Single layers, effective electron mass and effective hole mass

The table below lists effective electron mass and effective hole mass for 9 single layers, all calculated with PBEsol in FLEUR. All geometries had been relaxed with r2SCAN before this step.

| crystal | electron mass (mₑ) | hole mass (mₑ) |
|---|---|---|
| ScSbSe3 | 0.189 | 0.39 |
| ScGeBiSe4 | 0.225 | 0.40 |
| ScGeBiS4 | 0.334 | 0.48 |
| BaBi2Te4 | 0.108 | 0.54 |
| CaI2 | 0.641 | 0.59 |
| MgI2 | 0.393 | 0.61 |
| BN | 0.929 | 0.63 |
| CdI2 | 0.475 | 0.80 |
| AlN | 0.493 | 1.46 |

Of all crystals in the table, AlN has the largest effective hole mass (1.46 mₑ) and ScSbSe3 the smallest effective hole mass (0.39 mₑ). There is a general tendency for a larger effective electron mass to come with a larger effective hole mass. ScGeBiSe4 and BaBi2Te4 don't fit this. The effective electron mass of ScGeBiSe4 is larger (0.225 mₑ vs. 0.108 mₑ), but its effective hole mass of 0.40 mₑ is smaller than the 0.54 mₑ of BaBi2Te4. If we group the 3 crystals that contain scandium on their own, their effective hole mass averages 0.42 mₑ. The others average 0.77 mₑ.